### Data for films with (010) faces: calculated electron affinity, surface energy and mean nearest-neighbour distance

The following data cover 14 films with (010) faces. For each, the table gives the electron affinity, surface energy and mean nearest-neighbour distance, calculated with PBEsol in the unnamed code.

```
crystal          crystal structure    film  electron affinity (eV)  surface energy (J/m²)  mean nearest-neighbour distance (Å)
Nb2O5(010)                    Pmmn  19.3 Å                   4.685                   0.72                                 1.86
SrS3(010)                     Aea2  12.1 Å                   3.710                   0.30                                 2.30
AlGa4As4P(010)                  Cm   4.0 Å                   3.752                   0.61                                 2.36
YNbO4(010)                    C2/c  16.4 Å                   3.818                   1.30                                 1.93
SnO2(010)                     Pbca   4.8 Å                   5.847                   1.12                                 1.98
LiTa2AgTe6(010)               C2/m   7.3 Å                   4.812                   0.66                                 2.73
SrSnS2(010)                 P2_1/c   5.8 Å                   2.313                   0.28                                 2.67
TlAgSe(010)                   Pnma   4.6 Å                   3.424                   0.29                                 2.68
MgZnO2(010)                   C2/m   4.5 Å                   4.283                   2.05                                 2.02
Zn2SeS(010)                     Cm   7.8 Å                   3.687                   0.45                                 2.30
Pb3SeS2(010)                  Immm   6.0 Å                   3.047                   0.18                                 2.71
SrN6(010)                     Fddd   8.6 Å                   2.160                   0.35                                 1.38
Na2MnCl4(010)                 Pbam  11.8 Å                   3.474                   0.26                                 2.54
Si2N2O(010)                 Cmc2_1  11.0 Å                   3.477                   2.17                                 1.65
```

Broadly, the electron affinity follows the surface energy: a higher surface energy mostly goes with a larger electron affinity. Si2N2O(010) and LiTa2AgTe6(010) show an exception. The surface energy is higher for Si2N2O(010) (2.17 J/m², against 0.66 J/m² for LiTa2AgTe6(010)), yet the electron affinity of Si2N2O(010) is smaller: 3.477 eV against 4.812 eV.

A mean electron affinity of 2.728 eV is found for the 3 crystals that contain strontium, against 4.028 eV for all other crystals in the table. The electron affinity ranges from 2.160 eV for SrN6(010) to 5.847 eV for SnO2(010).